**Results for crystals of space group Fddd: volume per atom, minimum optical phonon frequency and maximum zone-centre phonon frequency without LO shift**

This section reports calculated values of the volume per atom, minimum optical phonon frequency and maximum zone-centre phonon frequency without LO shift for 6 crystals of space group Fddd. All calculations were carried out in VASP 6.6.1 at the PBE level.

```
crystal  volume per atom (Å³)  min. optical phonon at Γ (cm⁻¹)  max. phonon at Γ, no LO shift (cm⁻¹)
VSi2                   12.783                           197.18                                464.76
TaSi2                  14.786                           139.76                                416.41
HfSi2                  16.191                           124.54                                368.70
Na2TeO4                16.221                            47.66                                776.63
ZrAl2                  19.004                           -73.18                                338.49
LiAuS                  19.408                            23.98                                339.81
```

The data suggest an inverse link between minimum optical phonon frequency and volume per atom, in the sense that a smaller volume per atom is mostly found together with a higher minimum optical phonon frequency. A counterexample is provided by LiAuS and ZrAl2. The former has the higher minimum optical phonon frequency, 23.98 cm⁻¹ as opposed to -73.18 cm⁻¹, but the larger volume per atom, 19.408 Å³ as opposed to 19.004 Å³. In the phonon table above, a negative frequency denotes an imaginary mode, which indicates that the structure is not stable in this form.